**On the band gap and mean nearest-neighbour distance of crystals that contain silicon**

The table lists the band gap and mean nearest-neighbour distance of 12 crystals that contain silicon, calculated with PBEsol+U in SIESTA 5.4.2.

| crystal | structure | band gap (eV) | mean nearest-neighbour distance (Å) |
|---|---|---|---|
| Si2GeO6 | C222 | 4.53 | 1.6363 |
| TiSi3O8 | R3m | 4.32 | 1.6385 |
| Si3SnO8 | R3m | 2.81 | 1.6441 |
| HfSi3O8 | R3m | 4.87 | 1.6465 |
| TiSi2O6 | C222 | 4.33 | 1.6484 |
| ZrSi2O6 | C222 | 5.13 | 1.6634 |
| SiGeO4 | P2_1/c | 2.50 | 1.7955 |
| TiSiO4 | P2_1/c | 1.74 | 1.8084 |
| SiGeO4 | Cmmm | 2.55 | 1.8154 |
| SnSiO4 | P2_1/c | 1.61 | 1.8285 |
| HfSiO4 | P2_1/c | 3.02 | 1.8298 |
| HfSiO4 | Cmmm | 1.69 | 1.8517 |

Of the crystals in the table, ZrSi2O6 has the largest band gap, 5.13 eV, and SnSiO4 the smallest band gap, 1.61 eV. In most cases, where the band gap is larger, the mean nearest-neighbour distance is smaller. Compare ZrSi2O6 and TiSi3O8: the first has the larger band gap, 5.13 eV against 4.32 eV, but its mean nearest-neighbour distance is larger, 1.6634 Å against 1.6385 Å.